### Table of mean nearest-neighbour distance, density of states near the Fermi level, density and Fermi velocity for crystals that contain tantalum

The table lists the mean nearest-neighbour distance, density of states near the Fermi level, density and Fermi velocity of 9 crystals that contain tantalum. All values were calculated with LDA in SIESTA.

| crystal | mean nearest-neighbour distance (Å) | DOS within 0.2 eV of the Fermi level (states/eV per atom) | density (g/cm³) | mean Fermi velocity (×10⁵ m/s) |
|---|---|---|---|---|
| TaS2 (R3m) | 2.44 | 0.7 | 7.55 | 2.9 |
| TaGe (zinc blende) | 2.48 | 0.8 | 8.99 | 3.9 |
| TaAlCoRu (Pmmm) | 2.57 | 0.8 | 11.46 | 2.9 |
| TaNbC (P3m1) | 2.17 | 0.3 | 11.75 | 3.4 |
| TaFe3 (Cu3Au type) | 2.54 | 1.1 | 12.55 | 3.4 |
| TaC (WC type) | 2.24 | 0.8 | 14.45 | 3.9 |
| TaRh (P4/mmm) | 2.75 | 0.7 | 15.67 | 6.5 |
| TiTaW2 (P4/mmm) | 2.73 | 1.2 | 15.75 | 5.1 |
| Ta2N (CdI2 type) | 2.14 | 0.4 | 16.09 | 6.9 |

The density ranges from 7.55 g/cm³ for TaS2 to 16.09 g/cm³ for Ta2N. The density and the Fermi velocity tend to rise together. A higher density mostly goes with a higher Fermi velocity. The tendency does not hold for TaNbC and TaGe. The density of TaNbC is higher (11.75 g/cm³, against 8.99 g/cm³ for TaGe). Its Fermi velocity is lower (3.4 ×10⁵ m/s, against 3.9 ×10⁵ m/s).